# Films with (11-20) faces: band gap, electron affinity and ionisation energy

Calculations with r2SCAN in VASP gave the band gap, electron affinity and ionisation energy of 9 films with (11-20) faces, which are collected in the table. Structural relaxation had been carried out earlier with PBE, not with the method of these calculations.

```
crystal,crystal structure,film,band gap (eV),electron affinity (eV),ionisation energy (eV)
Ge3C(11-20),R3m,3.7 Å,0.59,4.178,4.8
AlIn2SbAs2(11-20),P3m1,8.7 Å,1.27,3.889,5.2
In2AsP(11-20),R3m,6.4 Å,0.86,4.424,5.3
MgPbTeSe(11-20),R3m,8.5 Å,1.93,3.380,5.3
AlIn4As4P(11-20),R3m,4.3 Å,2.00,3.528,5.5
AlGa2In2P5(11-20),R3m,8.0 Å,1.68,3.976,5.7
CsNaF2(11-20),R-3m,9.5 Å,5.29,0.452,5.7
Ca2Zn2SeS3(11-20),P3m1,4.2 Å,3.16,2.651,5.8
CdS(11-20),–,"8 Å, S at the surface",2.26,4.128,6.4
```

Of all entries, In2AsP(11-20) has the largest electron affinity (4.424 eV) and CsNaF2(11-20) the smallest (0.452 eV). In general, the electron affinity is smaller where the band gap is larger. Against the tendency, CdS(11-20) shows a larger band gap than AlIn2SbAs2(11-20) (2.26 eV against 1.27 eV) together with a larger electron affinity (4.128 eV against 3.889 eV).